The following table gives minimum direct gap, formation energy and bulk modulus for each of 10 crystals of space group I-4m2 that contain oxygen, as calculated at the r2SCAN level in the unnamed code.

| crystal | minimum direct gap (eV) | formation energy (eV/atom) | bulk modulus (GPa) |
|---|---|---|---|
| LaNbSiGeO8 | 2.987 | -2.730 | 190 |
| TiSnO4 | 3.133 | -2.520 | 187 |
| Li2LuInO4 | 3.170 | -2.550 | 102 |
| LuNbSiGeO8 | 3.481 | -2.847 | 215 |
| LaTaSi2O8 | 3.553 | -3.079 | 198 |
| HfSi2SnO8 | 3.677 | -2.878 | 227 |
| ZrGeO4 | 4.075 | -2.634 | 189 |
| Li2ScInO4 | 4.103 | -2.582 | 114 |
| ZrHfO4 | 4.851 | -3.734 | 191 |
| ZrHfSi2O8 | 5.658 | -3.438 | 232 |

Of all entries, Li2LuInO4 shows the lowest bulk modulus, 102 GPa, and ZrHfSi2O8 the highest, 232 GPa. There is a general tendency for the formation energy to be lower in crystals whose bulk modulus is higher. An exception is found in HfSi2SnO8 and ZrHfO4. The bulk modulus is 227 GPa for HfSi2SnO8 and 191 GPa for ZrHfO4, so HfSi2SnO8 has the higher bulk modulus, while its formation energy, -2.878 eV/atom, is higher than that of ZrHfO4, -3.734 eV/atom.